## Calculated maximum atomic spin moment and maximum gap near the Fermi level of point defects in crystals that contain zirconium

Using GPAW and PBE0@PBE, we calculated the maximum atomic spin moment and maximum gap near the Fermi level for 6 point defects in crystals that contain zirconium, and the table shows the results. These calculations start from structures that had already been relaxed with another method, PBEsol.

| crystal | crystal structure | defect | max. spin moment of an atom (μB) | max. gap near the Fermi level (eV) |
|---|---|---|---|---|
| Zr2HfSiO8 | I-4 | Zr vacancy (4-fold site), cell of 23 atoms | 0.40 | 4.04 |
| ZrO2 | I4_1/amd | Zr vacancy, cell of 29 atoms | 0.38 | 3.56 |
| ZrHfO4 | P2_1/m | Hf vacancy, cell of 23 atoms | 0.41 | 3.38 |
| ZrHf3O8 | Amm2 | Hf vacancy (site 1 of 2), cell of 23 atoms | 0.41 | 3.37 |
| Zr3HfO8 | Amm2 | Zr vacancy (site 2 of 2), cell of 23 atoms | 0.42 | 3.30 |
| Zr3Si3N8 | R3 | N vacancy (next to 1 Si), cell of 27 atoms | 0.20 | 1.80 |

The Zr vacancy in Zr2HfSiO8 has the largest maximum gap near the Fermi level in the table, at 4.04 eV, and the N vacancy in Zr3Si3N8 the smallest, at 1.80 eV. In this set, the maximum gap near the Fermi level does not follow the maximum atomic spin moment in any obvious way.